Table of density of states near the Fermi level and work function for single layers

The table below collects the density of states near the Fermi level and work function for 8 single layers. Every value comes from a PBEsol+SOC calculation carried out in VASP. Structural relaxation was done in a separate, earlier step with PBEsol, and the values here were computed on the resulting structures.

```
crystal   DOS within 0.2 eV of the Fermi level (states/eV per atom)  work function (eV)
ZrSn3Se8                                                       0.12                 5.8
TiSnSe3S                                                       0.20                 5.8
GeSeS                                                          0.15                 5.7
NbSnS4                                                         0.45                 5.7
ReSnS4                                                         0.65                 5.6
TaSnS4                                                         0.41                 5.5
HfNbSe4                                                        0.42                 5.0
HfNbTe4                                                        0.57                 4.6
```

- The densities of states near the Fermi level and work functions in the table broadly move in opposite directions, so that a crystal with a higher density of states near the Fermi level usually has a smaller work function.
- An example that runs the other way is NbSnS4, whose density of states near the Fermi level of 0.45 states/eV per atom is higher than the 0.41 states/eV per atom of TaSnS4, while its work function, 5.7 eV, is larger than the 5.5 eV found for TaSnS4.
- A further exception is ReSnS4, which has a higher density of states near the Fermi level than HfNbSe4 (0.65 states/eV per atom against 0.42 states/eV per atom), yet its work function, at 5.6 eV, is larger than that of HfNbSe4, which is 5.0 eV.